# Computed maximum atomic spin moment and maximum gap near the Fermi level for point defects in crystals that contain oxygen

Runs in SIESTA with LDA gave the maximum atomic spin moment and maximum gap near the Fermi level of the 13 point defects in crystals that contain oxygen listed in the table. Structures used here came from an earlier relaxation with PBE.

| crystal | crystal structure | defect | max. spin moment of an atom (μB) | max. gap near the Fermi level (eV) |
|---|---|---|---|---|
| ScAlO3 | R3c | Cd-doped, cell of 40 atoms | 0.098 | 4.2 |
| MgO | rock salt | Mg vacancy, cell of 53 atoms | 0.179 | 4.4 |
| AlGaO3 | Cm | Ga vacancy (6-fold site), cell of 29 atoms | 0.463 | 3.0 |
| MgAlGaO4 | R3m | 6.25% N | 0.744 | 1.8 |
| MgZnH4O4 | – | H vacancy (site 1 of 2), sheet, cell of 19 atoms | 0.585 | 3.0 |
| AlInO3 | P6_3/mmc | Al vacancy, cell of 29 atoms | 0.547 | 2.1 |
| MgGeO3 | C2/c | 12.5% Li | 0.242 | 2.3 |
| MgCdW2O8 | P2 | Mg-on-W antisite (4-fold site), cell of 24 atoms | 0.884 | 2.4 |
| YTaO4 | P2/c | 3.12% N | 0.640 | 2.8 |
| GaIn3O6 | R3 | Zn-doped, cell of 40 atoms | 0.111 | 1.0 |
| TaNb2BiO10 | Amm2 | Mo-doped, cell of 28 atoms | 0.153 | 0.8 |
| Na2TaNbO6 | C2 | 25% Hg | 0.436 | 1.8 |
| Ba2HfTiO6 | Amm2 | 16.7% N | 0.762 | 1.6 |

The maximum atomic spin moment and the maximum gap near the Fermi level did not follow each other in any clear way here. Of the crystals in the table, the Mg vacancy in MgO had the largest maximum gap near the Fermi level (4.4 eV) and Mo-doped TaNb2BiO10 the smallest maximum gap near the Fermi level (0.8 eV).